**Films with (100) faces compared by ionisation energy and band gap**

We calculated the ionisation energy and band gap of 9 films with (100) faces with HSE06@PBE, using GPAW 26.7.0, and list them in the table. The calculations use crystal structures that had already been relaxed with another method, PBEsol.

\begin{tabular}{lrrrr}
\hline
crystal & crystal structure & film & ionisation energy (eV) & band gap (eV) \\
\hline
TaAlO4(100) & C2/m & 11.6 Å & 8.9 & 5.88 \\
GaNO4(100) & I-4 & 4.5 Å & 9.2 & 5.25 \\
YAlO3(100) & Pnma & 8.0 Å & 7.6 & 5.16 \\
Zn3Se2S(100) & Cmc2\_1 & 11.7 Å & 6.6 & 3.19 \\
AlGa2As3(100) & Imm2 & 4.0 Å & 5.8 & 2.39 \\
Ga3AsP2(100) & I-4m2 & 7.8 Å & 5.6 & 1.74 \\
BaCa2As2(100) & Cmc2\_1 & 4.6 Å & 3.5 & 1.27 \\
AlGa2P3(100) & I-4m2 & 5.8 Å & 6.0 & 1.08 \\
Ga3As2P(100) & Imm2 & 5.9 Å & 5.5 & 0.84 \\
\hline
\end{tabular}

At 5.88 eV, the band gap of TaAlO4(100) is the largest in the table. At the other end stands Ga3As2P(100), whose band gap of 0.84 eV is the smallest. The band gap and the ionisation energy largely go together: a larger band gap usually comes with a higher ionisation energy. Not every pair fits, however. Compared with AlGa2P3(100), Ga3AsP2(100) has the larger band gap, 1.74 eV against 1.08 eV, and still its ionisation energy of 5.6 eV is lower than the 6.0 eV of AlGa2P3(100).